### Density of states near the Fermi level and outward shift of the neighbours of tantalum vacancies in crystals that contain nitrogen: calculated values

The table below lists the density of states near the Fermi level and outward shift of the neighbours of 8 tantalum vacancies in crystals that contain nitrogen. All values were calculated with PBE in VASP.

| crystal | crystal structure | defect | DOS within 0.4 eV of the Fermi level (states/eV per atom) | mean outward shift of neighbours (Å) |
|---|---|---|---|---|
| Ta6CN2 | P-31m | Ta vacancy, cell of 26 atoms | 0.4 | -0.01 |
| TaMo3N4 | P-3m1 | Ta vacancy, cell of 31 atoms | 0.4 | 0.02 |
| Ta2N | P-31m | Ta vacancy, cell of 26 atoms | 0.4 | 0.04 |
| Ti3TaN4 | P-3m1 | Ta vacancy, cell of 31 atoms | 0.6 | 0.05 |
| TaMoN2 | P6_3/mmc | Ta vacancy, cell of 31 atoms | 0.4 | 0.06 |
| TaNbVN3 | P3m1 | Ta vacancy, cell of 23 atoms | 0.3 | 0.07 |
| Ta5NbN6 | Cm | Ta vacancy (site 2 of 4), cell of 23 atoms | 0.2 | 0.11 |
| TaNbN2 | Pm | Ta vacancy (site 3 of 3), cell of 23 atoms | 0.3 | 0.11 |

A comparison of averages gives a mean outward shift of the neighbours of 0.10 Å for the 3 crystals that contain niobium, against 0.03 Å for all other entries. The table shows a tendency for the density of states near the Fermi level to decrease as the outward shift of the neighbours increases, such that crystals with a larger outward shift of the neighbours mostly have a lower density of states near the Fermi level. The Ta vacancy in Ti3TaN4 and the Ta vacancy in Ta6CN2 do not follow the tendency. The outward shift of the neighbours is 0.05 Å for the Ta vacancy in Ti3TaN4 and -0.01 Å for the Ta vacancy in Ta6CN2, so larger for the Ta vacancy in Ti3TaN4, while the density of states near the Fermi level of the Ta vacancy in Ti3TaN4 (0.6 states/eV per atom) is higher than that of the Ta vacancy in Ta6CN2 (0.4 states/eV per atom).